# Calculated Debye temperature, elastic constant C11 and density for crystals that contain tin

Calculated values of the Debye temperature, elastic constant C11 and density are reported for 10 crystals that contain tin. All calculations were performed with the unnamed code at the r2SCAN level.

| crystal | elastic Debye temperature (K) | C11 (GPa) | density (g/cm³) |
|---|---|---|---|
| SnO2 (I-42d) | 148 | 33.82 | 3.73 |
| RbSnI3 (cubic perovskite) | 130 | 41.88 | 4.07 |
| Si2SnC (P31m) | 530 | 224.54 | 4.46 |
| SiSn4 (R-3m) | 243 | 88.34 | 5.21 |
| SiSn (NiAs type) | 262 | 92.56 | 5.42 |
| Sn3SeS2 (P-3m1) | 273 | 96.88 | 5.44 |
| Sn5C3 (P-43m) | 312 | 133.65 | 6.44 |
| Ba3Sn2O7 (I4/mmm) | 422 | 230.79 | 6.81 |
| CuAgSn (half-Heusler) | 210 | 116.73 | 8.39 |
| FeSn (CsCl type) | 297 | 283.73 | 9.79 |

Crystals with a higher elastic constant C11 tend to show a higher Debye temperature as well. This tendency is not followed by CuAgSn and SiSn. Although the elastic constant C11 of CuAgSn is higher (116.73 GPa against 92.56 GPa), its Debye temperature of 210 K is lower than the 262 K of SiSn. A further exception was found for FeSn and Si2SnC. The higher elastic constant C11 was obtained for FeSn (283.73 GPa against 224.54 GPa), yet its Debye temperature (297 K) is lower than that of Si2SnC (530 K). With 530 K, the Debye temperature of Si2SnC is the highest in the set. The lowest Debye temperature, 130 K, is calculated for RbSnI3.